Table of c-axis Drude plasma energy, density and basal-plane product of resistivity and mean free path for crystals of space group P-6m2

Listed are 14 crystals of space group P-6m2 and their c-axis Drude plasma energy, density and basal-plane product of resistivity and mean free path. The calculations used r2SCAN and were carried out in the unnamed plane-wave code.

| crystal | c-axis Drude plasma energy (eV) | density (g/cm³) | basal-plane product of resistivity and mean free path (×10⁻¹⁶ Ω m²) |
|---|---|---|---|
| Mo2AlC | 2.5 | 7.334 | 8.7 |
| ZrWGe2 | 4.9 | 9.424 | 9.8 |
| In2Ni3Ag | 4.8 | 8.572 | 15.2 |
| Cu2AgSn | 8.1 | 8.276 | 8.1 |
| ZrTi | 2.3 | 5.670 | 15.5 |
| CuRu5 | 4.8 | 11.825 | 5.0 |
| NiCu3 | 5.8 | 9.289 | 6.1 |
| Nb2WCN2 | 0.8 | 10.471 | 23.2 |
| InCuSn2 | 7.1 | 7.317 | 9.3 |
| Nb2MoCN2 | 1.1 | 8.257 | 16.5 |
| TiTa2CN2 | 3.4 | 11.660 | 7.6 |
| In2AuSn | 8.6 | 9.167 | 9.8 |
| TaVN2 | 3.0 | 11.103 | 26.1 |
| TiAl | 3.2 | 3.740 | 8.4 |

The density is highest for CuRu5, at 11.825 g/cm³, and lowest for TiAl, at 3.740 g/cm³. The basal-plane product of resistivity and mean free path and the density show no clear relation in this table. Crystals that contain nitrogen, 4 in all, average 10.373 g/cm³ in density, against 8.061 g/cm³ for the rest.